Below you will find 15 sheets that contain chlorine. Their minimum direct gap, ionisation energy and electron affinity were calculated with HSE06@PBE, and GPAW 26.7.0 was the program used. As a preparation step, all crystal structures were relaxed with PBE.

| crystal | minimum direct gap (eV) | ionisation energy (eV) | electron affinity (eV) |
|---|---|---|---|
| Mg2ZnCl6 | 6.278 | 9.0 | 2.8 |
| Al2NCl | 3.542 | 6.0 | 2.5 |
| Ga2NCl | 3.120 | 6.3 | 3.2 |
| PbCl2 | 4.694 | 8.1 | 4.1 |
| CdCl2 | 5.179 | 9.0 | 3.8 |
| ZnCd2Cl6 | 5.309 | 8.9 | 3.6 |
| CaCdCl4 | 5.432 | 9.0 | 3.7 |
| SnCl2 | 4.085 | 7.4 | 4.1 |
| In2NCl | 1.695 | 6.1 | 4.4 |
| MgCdCl4 | 5.500 | 9.0 | 3.4 |
| InCl | 3.536 | 5.8 | 2.3 |
| MgZnCl4 | 6.070 | 9.0 | 3.0 |
| SnPbCl4 | 3.809 | 7.4 | 4.1 |
| CaHgCl4 | 3.921 | 8.7 | 4.8 |
| Ca2ZnCl6 | 5.899 | 8.9 | 3.2 |

A quick scan shows that the minimum direct gap ranges from 1.695 eV for In2NCl up to 6.278 eV for Mg2ZnCl6. One trend stands out: when the minimum direct gap is larger, the ionisation energy is in most cases higher too. Not every pair follows it. Compare Ca2ZnCl6 and CdCl2: the minimum direct gap of Ca2ZnCl6 is 5.899 eV, that of CdCl2 is 5.179 eV, but for the ionisation energy we find 8.9 eV for Ca2ZnCl6 and 9.0 eV for CdCl2, so the ionisation energy of Ca2ZnCl6 is lower. Another counterexample comes from Al2NCl and Ga2NCl. If you look at the minimum direct gap, Al2NCl has the larger value (3.542 eV against 3.120 eV). Now look at the ionisation energy. Here Al2NCl has 6.0 eV and Ga2NCl has 6.3 eV, so the ionisation energy of Al2NCl is lower than that of Ga2NCl. Splitting the table into two groups helps. Those that contain nitrogen, 3 crystals in all, average 2.786 eV in minimum direct gap, compared with 4.976 eV for the rest.